### Formation energy, density and volume per atom for a set of crystals that contain gallium

For 9 crystals that contain gallium I computed formation energy, density and volume per atom at the PBE level in CP2K. The table gives the values. Unlike the other values, the mean atomic mass follows from the formula alone.

| crystal | formation energy (eV/atom) | density (g/cm³) | mean atomic mass (u) | volume per atom (Å³) |
|---|---|---|---|---|
| Ti2AlGa (Cmmm) | -0.4481 | 4.99 | 48.1 | 16.0 |
| CaGa4O7 (C2/c) | -2.0359 | 4.19 | 35.9 | 14.2 |
| AlGa2In3N6 (P31m) | -0.2733 | 5.95 | 49.6 | 13.8 |
| AlGa4Sb5 (I-4m2) | -0.1726 | 5.01 | 91.5 | 30.3 |
| ScGa2InN4 (R3m) | -0.3286 | 6.64 | 44.4 | 11.1 |
| Ga2In4As5P (Cm) | -0.2685 | 5.09 | 83.7 | 27.3 |
| Ga4Sb2AsP (P3m1) | -0.2189 | 4.95 | 78.5 | 26.3 |
| GaAs (rock salt) | -0.0352 | 6.08 | 72.3 | 19.7 |
| Ga2Se3 (Cc) | -0.6128 | 4.75 | 75.3 | 26.3 |

Crystals with a larger volume per atom mostly have a higher mean atomic mass as well. This does not hold for Ti2AlGa and AlGa2In3N6. Although Ti2AlGa has the larger volume per atom (16.0 Å³ against 13.8 Å³), its mean atomic mass of 48.1 u is lower than that of AlGa2In3N6, 49.6 u. The largest value of volume per atom in this set, 30.3 Å³, is that of AlGa4Sb5. The smallest, 11.1 Å³, is that of ScGa2InN4.